**Table of volumes per atom for crystals of space group C2/m that contain oxygen**

The table lists volumes per atom for 9 crystals of space group C2/m that contain oxygen, calculated with PET-MAD-S 1.6 in UPET. Mean atomic masses come from the chemical formulas, not from the calculations.

<table>
<tr><th>crystal</th><th>volume per atom (Å³)</th><th>mean atomic mass (u)</th></tr>
<tr><td>Al2Ga2SiO8</td><td>9.88</td><td>26.9</td></tr>
<tr><td>NbAlO4</td><td>11.76</td><td>30.6</td></tr>
<tr><td>Al2Ga2GeO8</td><td>10.27</td><td>30.3</td></tr>
<tr><td>ZrTiO4</td><td>13.36</td><td>33.8</td></tr>
<tr><td>GaInO3</td><td>12.30</td><td>46.5</td></tr>
<tr><td>Si3GeO8</td><td>8.16</td><td>23.7</td></tr>
<tr><td>HfTi3O8</td><td>10.93</td><td>37.5</td></tr>
<tr><td>Ba2TaBiO6</td><td>15.74</td><td>76.1</td></tr>
<tr><td>Ir3WO8</td><td>10.93</td><td>74.0</td></tr>
</table>

No crystal in the table exceeds Ba2TaBiO6 in volume per atom (15.74 Å³), and none falls below Si3GeO8 (8.16 Å³). Sorting by volume per atom roughly sorts by mean atomic mass as well, with higher mean atomic masses mostly among crystals of larger volume per atom. Not every pair fits. Although the volume per atom of ZrTiO4 is larger than that of Ir3WO8 (13.36 Å³, 10.93 Å³), its mean atomic mass, 33.8 u, is lower than the 74.0 u of Ir3WO8. Whether each of these crystals can actually be made is not settled by such calculations, and some are purely hypothetical.